### Computed maximum gap near the Fermi level and maximum shift of a host atom for point defects in crystals that contain gallium

In the unnamed code, with r2SCAN, the maximum gap near the Fermi level and maximum shift of a host atom were calculated for 9 point defects in crystals that contain gallium, and the table reports the results.

```
crystal     crystal structure                                                      defect  max. gap near the Fermi level (eV)  max. shift of a host atom (Å)
Ga2BP3                     Cc                            B interstitial, cell of 37 atoms                                1.02                          0.713
Al2Ga2GeO8               C2/m         O vacancy (next to 1 Al and 2 Ga), cell of 38 atoms                                3.95                          0.244
Ga2HgSe4                  I-4           Hg-on-Ga antisite (site 1 of 2), cell of 35 atoms                                1.24                          0.235
Al2Ga4InP7                R3m            In-on-P antisite (site 3 of 7), cell of 42 atoms                                0.79                          0.227
AlGa2In3N6                 Cm           In-on-Ga antisite (site 2 of 2), cell of 36 atoms                                1.04                          0.169
AlGa2N3                  Imm2         N vacancy (next to 1 Al and 3 Ga), cell of 29 atoms                                2.06                          0.145
Ga2In3As5                Imm2                           Li interstitial, cell of 31 atoms                                0.29                          0.102
Al6GaP7                    Cm                  Al vacancy (site 5 of 6), cell of 41 atoms                                1.06                          0.032
Al4Ga3AsP6                R3m  Al-on-Ga antisite (next to 1 As and 3 P), cell of 42 atoms                                1.47                          0.004
```

At 0.713 Å, the maximum shift of a host atom of the B interstitial in Ga2BP3 is the largest in the set. That of the Al-on-Ga antisite in Al4Ga3AsP6, 0.004 Å, is the smallest. Across this set, the maximum gap near the Fermi level does not follow the maximum shift of a host atom in any clear way. On average, the maximum shift of a host atom is 0.137 Å for the 6 crystals that contain aluminium and 0.350 Å for the rest.